Calculated band gap, effective hole mass, volume per atom and effective electron mass of crystals that contain caesium

Here we look at 10 crystals that contain caesium. Their band gap, effective hole mass, volume per atom and effective electron mass were calculated in VASP 6.6.1 with PBEsol, and the table below shows the results.

| crystal | band gap (eV) | hole mass (mₑ) | volume per atom (Å³) | electron mass (mₑ) |
|---|---|---|---|---|
| CsRb6Na5O12 (Pmm2) | 1.5 | 3.68 | 18.655 | 1.990 |
| Cs2CdPbF6 (R-3m) | 3.2 | 1.64 | 19.926 | 0.541 |
| Cs4Li2GaInCl12 (I4/mmm) | 0.9 | 1.62 | 27.007 | 0.635 |
| Cs2TeBr3Cl3 (Fmm2) | 2.1 | 1.54 | 33.786 | 0.492 |
| Cs2LiBiBr6 (Fm-3m) | 2.8 | 1.43 | 33.776 | 0.478 |
| Cs2CuBiBr6 (Fm-3m) | 0.5 | 0.38 | 32.442 | 0.276 |
| Cs2AgBiI2Br4 (I4/mmm) | 0.8 | 0.30 | 37.513 | 0.250 |
| CsSnF3 (cubic perovskite) | 1.3 | 0.20 | 20.902 | 0.331 |
| CsPbI3 (P4/mbm) | 1.3 | 0.19 | 47.163 | 0.172 |
| Cs2Sn2BrCl5 (I4/mmm) | 0.4 | 0.05 | 34.247 | 0.101 |

The volume per atom is largest for CsPbI3, at 47.163 Å³, and smallest for CsRb6Na5O12, at 18.655 Å³. As a rule, though not without exceptions, the crystals whose effective electron mass is larger are those whose volume per atom is smaller. You can see an exception in Cs2TeBr3Cl3 and Cs2CuBiBr6: Cs2TeBr3Cl3 has the larger effective electron mass of the two, 0.492 mₑ compared with 0.276 mₑ, and still its volume per atom (33.786 Å³) is larger than that of Cs2CuBiBr6 (32.442 Å³).